## Table of mean nearest-neighbour distance, work function, surface energy and band gap for films that contain arsenic

Here you find calculated mean nearest-neighbour distance, work function, surface energy and band gap for 6 films that contain arsenic. The method is LDA, and the program is VASP 6.6.1.

| crystal | crystal structure | film | mean nearest-neighbour distance (Å) | work function (eV) | surface energy (J/m²) | band gap (eV) |
|---|---|---|---|---|---|---|
| NbAs(110) | I4_1md | 4.8 Å | 2.5703 | 4.9 | 1.9 | 0.0 |
| AlGaSbAs(11-20) | R3m | 6.2 Å | 2.4789 | 5.1 | 0.8 | 0.0 |
| TaNbAsP(100) | Imm2 | 5.0 Å | 2.4614 | 4.8 | 2.9 | 0.0 |
| PdAs2(001) | C2/c | 13.3 Å | 2.4178 | 4.9 | 1.5 | 0.0 |
| BeSnAs2(11-20) | R3m | 5.9 Å | 2.3184 | 5.4 | 0.8 | 0.0 |
| CuAsN2(110) | I-42d | 9.6 Å | 1.8279 | 5.5 | 1.2 | 0.0 |

Crystals with a higher surface energy tend to have a smaller work function. Take CuAsN2(110) and AlGaSbAs(11-20). The surface energy of CuAsN2(110) is higher (1.2 J/m² vs. 0.8 J/m²), but its work function is larger (5.5 eV vs. 5.1 eV). This goes against the trend.